The table below lists the band gap on the k-point mesh and maximum atomic spin moment of 14 crystals that contain silicon, calculated with r2SCAN in VASP. The structures themselves were relaxed with PBE+U, not with the method used for the values. Zero stands for any gap under 0.1 eV.

```
crystal	structure	gap on the k-point mesh (eV)	max. spin moment of an atom (μB)
Ca3MnSi2O8	C2/c	3.11	4.6
Mn3FeSiO7	P6_3	0.00	4.4
NaMnSiO4	Pnma	0.22	3.8
MnAgSi3O8	Pc	0.74	3.7
Fe2SiO4	Pnma	0.45	3.6
Rb2FeSi2O6	C222_1	1.02	3.6
NaCoSi2O6	C2/c	1.01	3.1
Cr2SiO5	Cmc2_1	1.19	2.9
CrTlSi2O6	C222	0.86	2.8
Co3SiO5	Pmn2_1	0.85	2.7
Ba2CrSi2O8	Pba2	0.82	2.0
CsVSi2O6	Pmn2_1	0.95	1.8
La3Ni5SiO14	P3	0.00	1.7
Tl2NiSi2O6	Fdd2	1.88	1.7
```

Averaged over the 4 crystals that contain manganese, the maximum atomic spin moment is 4.1 μB. The remaining crystals average 2.6 μB. The maximum atomic spin moment does not follow the band gap on the k-point mesh in any clear way here.